# Maximum shift of a host atom and defect formation energy for a set of arsenic vacancies

Listed here are maximum shift of a host atom and defect formation energy for 14 arsenic vacancies. They were obtained from calculations with GPAW 26.7.0 at the PBEsol level.

| crystal | crystal structure | defect | max. shift of a host atom (Å) | defect formation energy (eV) |
|---|---|---|---|---|
| Ca2AuAs | Immm | As vacancy, −3% biaxial strain in the (110) plane, cell of 31 atoms | 0.131 | 2.4 |
| Li6SbAs | R-3m | As vacancy, cell of 31 atoms | 0.137 | 3.6 |
| NaMnAs | P4/nmm | As vacancy, cell of 23 atoms | 0.141 | 3.4 |
| Al3Ga2InAs6 | Pm | As vacancy (site 5 of 6), cell of 23 atoms | 0.516 | 2.4 |
| Ga3Sb2As | Imm2 | As vacancy, cell of 29 atoms | 0.564 | 2.8 |
| AlGa2InAs4 | P3m1 | As vacancy (next to 1 Al and 3 Ga), cell of 31 atoms | 0.570 | 3.0 |
| GaInAs2 | Cm | As vacancy (site 3 of 6), cell of 23 atoms | 0.570 | 2.5 |
| AlGaInAs3 | Imm2 | As vacancy (next to 2 Al and 2 Ga), cell of 29 atoms | 0.579 | 3.6 |
| Ga3AlAs4 | P3m1 | As vacancy (site 1 of 4), cell of 31 atoms | 0.599 | 3.5 |
| Cu3AgAs4S4 | Pm | As vacancy (site 2 of 4), cell of 23 atoms | 0.644 | 1.3 |
| AlGa5As6 | P3m1 | As vacancy (site 3 of 6), cell of 47 atoms | 0.649 | 2.9 |
| Ga6SbAs5 | Cm | As vacancy (site 5 of 5), cell of 23 atoms | 0.667 | 2.8 |
| Ga5BAs6 | Pmm2 | As vacancy (site 1 of 4), cell of 23 atoms | 0.686 | 3.3 |
| Ga3In4As7 | C2 | As vacancy (next to 2 Ga and 2 In), cell of 27 atoms | 0.871 | 2.6 |

No clear dependence of the maximum shift of a host atom on the defect formation energy can be read from the table. The As vacancy in Ga3In4As7 has the largest maximum shift of a host atom in this set (0.871 Å). The smallest value is that of the As vacancy in Ca2AuAs (0.131 Å).

Only neutral defects are considered. Atoms are exchanged with the pure elements.